### Crystals of space group Cm: estimated Vickers hardness, longitudinal speed of sound, Poisson's ratio and formation energy

This table covers estimated Vickers hardness, longitudinal speed of sound, Poisson's ratio and formation energy for 9 crystals of space group Cm. The numbers come from calculations. They were run in UPET 0.3.1 with PET-OMAD-S.

| crystal | estimated Vickers hardness (GPa) | longitudinal speed of sound (km/s) | Poisson's ratio | formation energy (eV/atom) |
|---|---|---|---|---|
| Al2GaInSb2P2 | 4 | 4.693 | 0.29 | −0.1896 |
| AlGaIn3N5 | 10 | 6.164 | 0.31 | −0.3843 |
| AlGa4As3P2 | 6 | 5.222 | 0.27 | −0.3713 |
| Al2Ga3InP6 | 6 | 5.932 | 0.28 | −0.4099 |
| Al2Ga2In4Sb3As5 | 4 | 4.080 | 0.29 | −0.1820 |
| Al5InP6 | 6 | 6.792 | 0.29 | −0.4967 |
| Al2In4SbAs5 | 4 | 4.194 | 0.29 | −0.2302 |
| Al3In3AsP5 | 5 | 5.438 | 0.29 | −0.3547 |
| Al4Ga3InAs2P6 | 6 | 5.843 | 0.28 | −0.4168 |

Al2Ga2In4Sb3As5 has the highest formation energy in the table, at −0.1820 eV/atom. Al5InP6 has the lowest, at −0.4967 eV/atom. Compare the formation energy with the longitudinal speed of sound. Crystals with a higher formation energy mostly have a lower longitudinal speed of sound. This is a tendency, not a rule. AlGaIn3N5 and Al4Ga3InAs2P6 break this trend. AlGaIn3N5 has the higher formation energy of the two, −0.3843 eV/atom against −0.4168 eV/atom. Yet its longitudinal speed of sound is higher: 6.164 km/s against 5.843 km/s.